**A comparison of maximum atomic spin moments across crystals of two elements**

Using LDA in Quantum ESPRESSO, I worked out the maximum atomic spin moments for 9 crystals of two elements, and these calculated values make up the table below. Before these calculations, the structures were relaxed using a different method, r2SCAN. The mean atomic mass is fixed by the formula, so it is not one of the calculated results.

```
crystal             max. spin moment of an atom (μB)  mean atomic mass (u)
VF3 (R-3c)                                       1.5                  27.0
CrF3 (R-3c)                                      2.4                  27.2
CoS2 (Pa-3)                                      0.8                  41.0
MnCo (CsCl type)                                 2.6                  56.9
FeCo3 (Cu3Au type)                               2.5                  58.2
Co2Ni (Cm)                                       1.7                  58.9
MnGa2 (P4/mmm)                                   1.5                  64.8
Ni7Sb (Fm-3m)                                    0.5                  66.6
FeTe (NiAs type)                                 2.3                  91.7
```

The maximum atomic spin moment ranges from 0.5 μB for Ni7Sb up to 2.6 μB for MnCo. Knowing the maximum atomic spin moment of a crystal in this table does not say much about its mean atomic mass.